## Table of maximum atomic spin moments for crystals of four elements

This table holds calculated maximum atomic spin moments for 14 crystals of four elements. The method is BLYP, the program Quantum ESPRESSO. Before these calculations, all structures had been relaxed with PBEsol. The formula alone fixes the mean atomic mass, so it is not a result of the calculations.

```
crystal	mean atomic mass (u)	max. spin moment of an atom (μB)
Mn2FeC6N6 (P-31m)	21.5	4.1
MgCr4NiO8 (F-43m)	29.9	2.3
MgCo4NiO8 (F-43m)	31.9	1.2
Nb2VMoO8 (Pm)	38.4	1.1
Mn2Al2SiGe (P4mm)	44.1	1.6
Mn2FeAs6C6 (P-31m)	45.8	3.8
KLaCrO3 (Imm2)	46.3	2.5
ZrHfMo2O8 (C222)	49.1	1.0
MnCrSeS (P3m1)	54.5	3.6
AlFeBi2O6 (R3)	59.7	3.7
Ba2TaFeO6 (Fm-3m)	60.7	3.8
MnMoSeS (P3m1)	65.5	1.9
AlFeBi2S6 (R3)	69.3	3.5
TaVSe2O2 (Cmmm)	70.3	1.2
```

Mn2FeC6N6 has the largest maximum atomic spin moment, 4.1 μB, and ZrHfMo2O8 the smallest, 1.0 μB. No clear link between mean atomic mass and maximum atomic spin moment appears in these data. Similar mean atomic mass does not mean similar maximum atomic spin moment: Mn2FeAs6C6 and KLaCrO3 have 45.8 u and 46.3 u, but 3.8 μB and 2.5 μB. The 5 crystals that contain iron have a mean maximum atomic spin moment of 3.8 μB, the others one of 1.8 μB.